Films with (010) faces: mean nearest-neighbour distance and surface energy

This screening covers 11 films with (010) faces. For each crystal, the mean nearest-neighbour distance and surface energy were computed at the MACE-MPA-0 level using MACE.

| crystal | crystal structure | film | mean nearest-neighbour distance (Å) | surface energy (J/m²) |
|---|---|---|---|---|
| MgZnO2(010) | Pmc2_1 | 16.8 Å | 1.97 | 1.22 |
| Hf3TiO8(010) | Immm | 10.1 Å | 1.98 | 0.85 |
| YTaO4(010) | P2/c | 16.6 Å | 1.98 | 0.60 |
| Hf2CN(010) | Pmmn | 4.5 Å | 2.15 | 1.82 |
| ZrHf4N5(010) | Immm | 9.1 Å | 2.20 | 1.37 |
| Pd2SiGe(010) | Pmc2_1 | 6.3 Å | 2.41 | 1.39 |
| MgHgS2(010) | Cm | 8.2 Å | 2.45 | 0.32 |
| AlGa2As3(010) | Imm2 | 18.3 Å | 2.47 | 0.55 |
| AlIn2Sb2As(010) | Imm2 | 6.6 Å | 2.66 | 0.39 |
| Cd4Te3Se(010) | Cm | 4.6 Å | 2.71 | 0.14 |
| ZnCdHgTe3(010) | Imm2 | 11.4 Å | 2.75 | 0.14 |

Mean nearest-neighbour distance and surface energy tend to move in opposite directions. Where the mean nearest-neighbour distance is larger, the surface energy is usually lower. Pd2SiGe(010) and YTaO4(010) run against this trend. Pd2SiGe(010) has the larger mean nearest-neighbour distance (2.41 Å against 1.98 Å). Yet its surface energy is higher, at 1.39 J/m² against 0.60 J/m².

Another exception is found for Hf2CN(010) and MgZnO2(010). The mean nearest-neighbour distance of Hf2CN(010) is larger, at 2.15 Å compared with 1.97 Å for MgZnO2(010). Yet the surface energy of Hf2CN(010) is higher, at 1.82 J/m² compared with 1.22 J/m². Of all crystals listed, ZnCdHgTe3(010) has the largest mean nearest-neighbour distance (2.75 Å). MgZnO2(010) has the smallest mean nearest-neighbour distance (1.97 Å).